**The volume per atom and elastic constant C44 of crystals of space group I4/mmm that contain aluminium**

The table below lists the volume per atom and elastic constant C44 of 9 crystals of space group I4/mmm that contain aluminium, which I calculated with PET-OMAD-S in UPET.

```
crystal   volume per atom (Å³)  C44 (GPa)
SrAl4                     21.7       4.79
CaAl2                     21.8      35.41
Al3InN4                    9.5     205.26
Al2In                     19.4       6.84
Al4Ag3                    16.3      36.24
Al2GaN3                    8.7     249.49
YAl2GaN4                  10.5      15.66
NbAl3                     15.7      83.84
TiTaAl2                   16.0     122.23
```

At one end of the range in elastic constant C44 stands Al2GaN3 with 249.49 GPa, at the other SrAl4 with 4.79 GPa. Where the elastic constant C44 is higher, the volume per atom is mostly smaller. Compare CaAl2 and Al2In. The elastic constant C44 is 35.41 GPa for CaAl2 and 6.84 GPa for Al2In, the volume per atom 21.8 Å³ and 19.4 Å³. Here the crystal with the higher elastic constant C44 has the larger volume per atom, contrary to the trend. The mean elastic constant C44 is 156.80 GPa for the 3 crystals that contain nitrogen and 48.23 GPa for all others.